This entry collects calculated values of the density and basal-plane Drude plasma energy for 11 crystals that contain silver. All calculations were carried out in VASP at the PBEsol level.

| crystal | density (g/cm³) | basal-plane Drude plasma energy (eV) |
|---|---|---|
| VAgTe2 (R-3m) | 7.50 | 2.6 |
| In2Ni3Ag (P-6m2) | 8.71 | 3.8 |
| TiGa2Ag (P4/mmm) | 7.87 | 4.1 |
| SrCuAgGe2 (I-4m2) | 6.88 | 5.1 |
| Co2NiAg (R3m) | 9.79 | 6.3 |
| CuAgSb2 (P-3m1) | 8.23 | 7.4 |
| In4AgAu (P4/mmm) | 9.04 | 7.5 |
| Ag2Bi (R-3m) | 10.95 | 7.6 |
| AgBi (P4/mmm) | 11.27 | 8.3 |
| AgAu (P4/nmm) | 15.08 | 8.8 |
| InAg (P-3m1) | 9.02 | 8.9 |

The basal-plane Drude plasma energy ranges from 2.6 eV for VAgTe2 to 8.9 eV for InAg. In general, a higher density goes together with a higher basal-plane Drude plasma energy in this set, although the relation is not strict. One departure from this pattern concerns Ag2Bi and InAg. The density of Ag2Bi is higher (10.95 g/cm³ against 9.02 g/cm³), while its basal-plane Drude plasma energy is lower (7.6 eV against 8.9 eV).